## Distance to the site's neighbours, density of states near the Fermi level, substitution energy and change in volume per atom for a set of tin-doped crystals

We calculated the distance to the site's neighbours, density of states near the Fermi level, substitution energy and change in volume per atom for 8 tin-doped crystals using PBEsol in the unnamed code, and the results are gathered in the table.

```
crystal    crystal structure                      defect  mean distance to neighbours (Å)  DOS within 0.4 eV of the Fermi level (states/eV per atom)  substitution energy (eV)  change in volume (%)
Al3Cu                   C2/m  Sn-doped, cell of 36 atoms                             2.89                                                      0.343                       0.6                  1.84
YSi3                  I4/mmm  Sn-doped, cell of 32 atoms                             2.72                                                      0.383                       0.6                  2.04
WMo7N8                  Pmm2  Sn-doped, cell of 32 atoms                             2.37                                                      0.400                       3.8                  2.38
Ti2AlN              P6_3/mmc  Sn-doped, cell of 32 atoms                             2.52                                                      0.434                       4.2                  2.04
AlRu               CsCl type  Sn-doped, cell of 32 atoms                             2.76                                                      0.636                       1.1                  1.97
Ti4Co7Ge6              Im-3m  Sn-doped, cell of 34 atoms                             2.50                                                      0.780                       1.2                  1.62
AgPt3             Cu3Au type  Sn-doped, cell of 32 atoms                             2.80                                                      0.845                      -1.5                  0.62
V3Ge                   Pm-3n  Sn-doped, cell of 32 atoms                             2.72                                                      1.251                       1.2                  1.63
```

The highest substitution energy in the table belongs to Sn-doped Ti2AlN, at 4.2 eV. At the other end, Sn-doped AgPt3 has the lowest substitution energy, at -1.5 eV. There is a general tendency for a larger distance to the site's neighbours to go with a lower substitution energy. Do not expect it to hold for every pair. Sn-doped AlRu runs against this trend. Its distance to the site's neighbours is larger than that of Sn-doped YSi3 (2.76 Å against 2.72 Å), yet its substitution energy is higher (1.1 eV against 0.6 eV). Sn-doped Ti2AlN and Sn-doped Ti4Co7Ge6 have nearly the same distance to the site's neighbours (2.52 Å and 2.50 Å), but their substitution energies differ clearly: 4.2 eV against 1.2 eV. All defects here carry no charge. Their energies refer to atoms exchanged with the pure elements.